This table summarises the mean nearest-neighbour distance and lattice parameter c of 6 crystals of space group P-62m that contain silicon. The values are not measured but were calculated with OFR2 in VASP.

| crystal | mean nearest-neighbour distance (Å) | c (Å) |
|---|---|---|
| Mo2Si | 2.5249 | 3.1610 |
| Ti2Si | 2.5686 | 3.4405 |
| Ti3Ta3SiGe2 | 2.5785 | 3.5720 |
| Zr3Ti3SiGe2 | 2.6682 | 3.7359 |
| Zr2Si | 2.7719 | 3.7622 |
| Sc2Si | 2.7946 | 3.8771 |

Ordered by lattice parameter c, the crystals fall in exactly the same sequence as when ordered by mean nearest-neighbour distance, without exception.